For 10 crystals that contain phosphorus, the density and transverse speed of sound were calculated with GFN1-xTB using tblite 0.8.0, and the table gives the results.

| crystal | density (g/cm³) | transverse speed of sound (km/s) |
|---|---|---|
| GaIn4AsP4 (Imm2) | 4.692 | 2.3 |
| Ga4SbAsP2 (Cm) | 4.591 | 2.6 |
| Ga5InAs3P3 (P31m) | 4.619 | 2.7 |
| AlGa4As3P2 (Cm) | 4.290 | 2.8 |
| AlGaAsP (Pm) | 3.788 | 3.0 |
| Ga3InP4 (P3m1) | 4.014 | 3.0 |
| Al8GaInP10 (Cm) | 2.674 | 3.6 |
| Al7AsP6 (Cm) | 2.485 | 3.8 |
| AlB5As2P4 (Cm) | 3.573 | 5.1 |
| B5P3N2 (R3m) | 3.028 | 7.0 |

Of all entries, GaIn4AsP4 reaches the highest density (4.692 g/cm³) and Al7AsP6 the lowest (2.485 g/cm³). In most pairs, the crystal with the higher density has the lower transverse speed of sound. The tendency fails for AlB5As2P4 and Al8GaInP10. Although AlB5As2P4 has the higher density, 3.573 g/cm³ against 2.674 g/cm³, its transverse speed of sound of 5.1 km/s is higher than the 3.6 km/s of Al8GaInP10. Likewise, the density of B5P3N2 is higher than that of Al7AsP6, 3.028 g/cm³ against 2.485 g/cm³, yet the transverse speed of sound of B5P3N2 is higher, 7.0 km/s against 3.8 km/s. The 7 crystals that contain gallium have a mean density of 4.095 g/cm³, the others one of 3.029 g/cm³.